Change in volume per atom and distance to the site's neighbours across point defects in crystals that contain tellurium

This table holds calculated values of change in volume per atom and distance to the site's neighbours for 12 point defects in crystals that contain tellurium. The calculations used PBEsol and were run in VASP.

| crystal | crystal structure | defect | change in volume (%) | mean distance to neighbours (Å) |
|---|---|---|---|---|
| Te | P4/mmm | 6.25% Se | -1.45 | 3.0899 |
| MgTe | wurtzite | 25% Li | -1.86 | 2.8090 |
| PdPtTe4 | P-3m1 | Se-doped, cell of 24 atoms | -1.05 | 2.5894 |
| HfCu2Te3 | C2/m | Ag-doped, cell of 24 atoms | 1.34 | 2.8176 |
| MgZnTe2 | P-4m2 | Cd-doped, cell of 32 atoms | 1.26 | 2.8108 |
| MgCdTe2 | P-4m2 | Li-doped, cell of 32 atoms | -0.89 | 2.7071 |
| PtTe2 | CdI2 type | As-doped, cell of 27 atoms | -1.51 | 2.5762 |
| Zn3Te2S | P3m1 | 12.5% Bi | 0.28 | 2.6306 |
| Zn3Te2Se | Cm | 8.33% Ga | 1.16 | 2.6774 |
| SnSb2Te2Se2 | R-3m | Ga-doped, cell of 28 atoms | -1.65 | 2.7814 |
| TeSe5 | P1 | 4% Br | 0.47 | 2.8153 |
| Zn2TeS | R3m | 12.5% Ga | 2.16 | 2.5844 |

- Of all entries, Zn2TeS with 12.5% Ga has the largest change in volume per atom, 2.16 %, and MgTe with 25% Li the smallest, -1.86 %.
- We find no clear link between the change in volume per atom and the distance to the site's neighbours for this set of crystals.
- Crystals that contain zinc (4 in the table) reach a mean change in volume per atom of 1.22 %, compared with -0.82 % for the rest.